**Volume per atom, density and basal-plane lattice thermal conductivity at 300 K of crystals of space group P-4m2**

For 9 crystals of space group P-4m2, we calculated the volume per atom, density and basal-plane lattice thermal conductivity at 300 K with PET-MAD-S 1.6, using UPET, and collect the results here. Unlike the other columns, the mean atomic mass follows directly from the formula.

\begin{tabular}{lrrrr}
\hline
crystal & volume per atom (Å³) & density (g/cm³) & mean atomic mass (u) & basal-plane lattice thermal conductivity at 300 K (W/(m K)) \\
\hline
Cd4Te3Se & 33.6 & 5.63 & 114 & 4.2 \\
Mg4Te3Se & 31.7 & 3.65 & 70 & 12.2 \\
Zn4Te3Se & 27.0 & 5.56 & 90 & 15.7 \\
Zn2TeSe & 25.6 & 5.48 & 84 & 15.9 \\
Zn2SeS & 21.1 & 4.75 & 60 & 19.4 \\
GaBAs2 & 17.9 & 5.34 & 58 & 69.2 \\
ScInN2 & 15.1 & 5.16 & 47 & 71.5 \\
GeSiC2 & 11.1 & 4.65 & 31 & 220.8 \\
InBN2 & 9.9 & 6.41 & 38 & 32.0 \\
\hline
\end{tabular}

In this set, the volume per atom is largest for Cd4Te3Se (33.6 Å³) and smallest for InBN2 (9.9 Å³). On the whole, entries whose volume per atom is larger also show a higher mean atomic mass. Mg4Te3Se runs against this trend: its volume per atom is larger than that of Zn4Te3Se (31.7 Å³ against 27.0 Å³), yet its mean atomic mass, at 70 u, is lower than the 90 u of Zn4Te3Se. The 4 crystals that contain tellurium have a mean volume per atom of 29.5 Å³, the others 15.0 Å³.